# Crystals of space group R-3c that contain selenium: lattice parameter a and density

The following table contains calculated lattice parameter a and density for 10 crystals of space group R-3c that contain selenium. The calculations used PET-MAD-S 1.6 as implemented in UPET. The column of mean atomic mass depends only on the formula of each crystal, not on the calculations.

| crystal | a (Å) | mean atomic mass (u) | density (g/cm³) |
|---|---|---|---|
| TeSe3 | 7.00 | 91 | 6.1 |
| In2Se3 | 6.92 | 93 | 6.0 |
| ScBSe3 | 6.30 | 59 | 4.3 |
| AlGaSe3 | 6.51 | 67 | 5.0 |
| LaAlSe3 | 7.12 | 81 | 5.6 |
| AlBiSe3 | 7.10 | 95 | 6.6 |
| SeO3 | 4.63 | 32 | 5.6 |
| LiNbSe3 | 6.81 | 67 | 5.0 |
| Al2Se3 | 6.40 | 58 | 4.7 |
| YAlSe3 | 7.04 | 71 | 5.1 |

LaAlSe3 has the largest lattice parameter a in the table, 7.12 Å. The smallest value, 4.63 Å, belongs to SeO3. In general, the lattice parameter a is larger where the mean atomic mass is higher. Contrary to this tendency, the lattice parameter a of In2Se3 (6.92 Å) is smaller than that of LaAlSe3 (7.12 Å), even though the mean atomic mass of In2Se3 (93 u) is higher than that of LaAlSe3 (81 u).